**The band gap and effective electron mass of crystals of four elements**

The table below lists the band gap and effective electron mass of 12 crystals of four elements, all calculated with LDA in SIESTA. All structures entering these calculations had previously been relaxed with PBE.

| crystal | structure | band gap (eV) | electron mass (mₑ) |
|---|---|---|---|
| ZrHfGe2O8 | I-4 | 3.7 | 0.782 |
| SrAg4PbO4 | C2 | 1.8 | 0.719 |
| BaZr2PbO6 | Pmm2 | 3.2 | 0.660 |
| Sr2ZrHfO6 | P4/mbm | 3.6 | 0.649 |
| Sr2ZrHfO6 | I4/m | 3.7 | 0.644 |
| Ca2TiSnO6 | P4/mmm | 1.7 | 0.631 |
| Sr2ZrGeO6 | Fm-3m | 3.8 | 0.427 |
| CaZn2SnO4 | C2/m | 1.2 | 0.284 |
| Ba2TiSnO6 | P4/mmm | 1.4 | 0.272 |
| ZrTiGe2O6 | P4/mmm | 0.9 | 0.262 |
| MgZnSn2O6 | Pmc2_1 | 1.3 | 0.200 |
| Tl2CdSnTe4 | I-42m | 0.3 | 0.166 |

At 0.782 mₑ, the effective electron mass of ZrHfGe2O8 is largest among these crystals, and at 0.166 mₑ, that of Tl2CdSnTe4 is smallest. The band gap and the effective electron mass broadly rise together. Where the band gap is larger, the effective electron mass is usually larger too. A counterexample is provided by Sr2ZrGeO6, whose band gap of 3.8 eV is larger than the 1.8 eV of SrAg4PbO4, while its effective electron mass of 0.427 mₑ is smaller than that of SrAg4PbO4, which is 0.719 mₑ. Averaged over the 3 crystals that contain hafnium, the effective electron mass is 0.692 mₑ, compared with 0.402 mₑ for the others. Calculations of this kind do not show whether all of these crystals can actually be made, and some of them exist only on paper.